Computed distance to the site's neighbours, density of states near the Fermi level, change in volume per atom and substitution energy of selected gallium-doped crystals

For this report I calculated the distance to the site's neighbours, density of states near the Fermi level, change in volume per atom and substitution energy of 11 gallium-doped crystals, using r2SCAN in VASP 6.6.1, and the results are gathered in the table below.

\begin{tabular}{lrrrrrr}
\hline
crystal & crystal structure & defect & mean distance to neighbours (Å) & DOS within 0.4 eV of the Fermi level (states/eV per atom) & change in volume (\%) & substitution energy (eV) \\
\hline
Si3GeSnC3 & P3m1 & Ga-doped, cell of 32 atoms & 2.2847 & 0.12 & -0.51 & -0.291 \\
Mg & fcc & Ga-doped, cell of 27 atoms & 3.1092 & 0.41 & -1.44 & -0.258 \\
SiSn2C & P-4m2 & Ga-doped, cell of 32 atoms & 2.2719 & 0.19 & -1.70 & -0.217 \\
TiAl & P4/mmm & Ga-doped, cell of 32 atoms & 2.8264 & 0.80 & -0.24 & -0.164 \\
ZrAl3 & I4/mmm & Ga-doped, cell of 32 atoms & 2.9054 & 0.24 & -0.01 & -0.051 \\
In2Pt8As & P4/mmm & Ga-doped, cell of 44 atoms & 2.7981 & 0.44 & -0.66 & 0.092 \\
WMoSi3Ge & P4mm & Ga-doped, cell of 24 atoms & 2.6779 & 0.20 & 0.70 & 0.398 \\
Ti3Co3SiGe2 & P-6 & Ga-doped, cell of 27 atoms & 2.4928 & 0.67 & 0.15 & 0.410 \\
NbAlRu2 & Heusler & Ga-doped, cell of 32 atoms & 2.6774 & 0.07 & 0.02 & 0.646 \\
AlPt3 & I4/mcm & Ga-doped, cell of 32 atoms & 2.7742 & 0.49 & 0.20 & 1.029 \\
MgAlB4 & Immm & Ga-doped, cell of 24 atoms & 2.4499 & 0.13 & 1.20 & 1.525 \\
\hline
\end{tabular}

Broadly speaking, the change in volume per atom and the substitution energy rise together, though there are some exceptions. One exception concerns Ga-doped Si3GeSnC3 and Ga-doped SiSn2C. The change in volume per atom is larger for Ga-doped Si3GeSnC3 (-0.51 %) than for Ga-doped SiSn2C (-1.70 %), while the substitution energy of Ga-doped Si3GeSnC3, at -0.291 eV, is lower than that of Ga-doped SiSn2C, at -0.217 eV. Another case that does not fit is Ga-doped TiAl against Ga-doped In2Pt8As. Although Ga-doped TiAl has the larger change in volume per atom, at -0.24 % rather than -0.66 %, its substitution energy of -0.164 eV is lower than the 0.092 eV calculated for Ga-doped In2Pt8As. The mean change in volume per atom is 0.23 % for the 5 crystals that contain aluminium and -0.58 % for all the others. The defects are neutral, and their energies are given for atoms exchanged with the pure elements.